# Table of mean nearest-neighbour distance, electron affinity and band gap for films that contain strontium

For this report I calculated the mean nearest-neighbour distance, electron affinity and band gap of 8 films that contain strontium with PBE, using GPAW, and the results are collected in the table.

```
crystal          crystal structure    film  mean nearest-neighbour distance (Å)  electron affinity (eV)  band gap (eV)
SrTiO3(100)                 I4/mcm  11.1 Å                               2.0051                   3.662           2.52
Sr2HfSnO6(100)                I4/m   8.7 Å                               2.1256                   3.475           2.46
SrZn2As2(11-20)              P-3m1   8.5 Å                               2.6247                   3.106           0.78
SrMgTeSe(11-20)                R3m   4.3 Å                               2.7105                   2.640           2.11
SrBr2(100)                    Pnma  11.5 Å                               3.0973                   2.346           4.44
SrMgF4(010)                 Cmc2_1  14.7 Å                               2.0710                   1.627           6.30
SrF2(311)                 fluorite  10.6 Å                               2.3930                   1.559           5.36
Sr2ClF3(11-20)                 R3m   8.3 Å                               2.4577                   1.417           4.98
```

Of all the crystals in the table, SrTiO3(100) has the largest electron affinity (3.662 eV) and Sr2ClF3(11-20) the smallest (1.417 eV). In general I found that a larger band gap goes together with a smaller electron affinity, but not in every case. I noticed at least one case that does not fit. With 2.52 eV, the band gap of SrTiO3(100) is larger than the 0.78 eV of SrZn2As2(11-20), but the electron affinity of SrTiO3(100) is larger, at 3.662 eV against 3.106 eV. For the 3 crystals that contain fluorine, I got a mean electron affinity of 1.534 eV, compared with 3.046 eV for all other crystals in the table.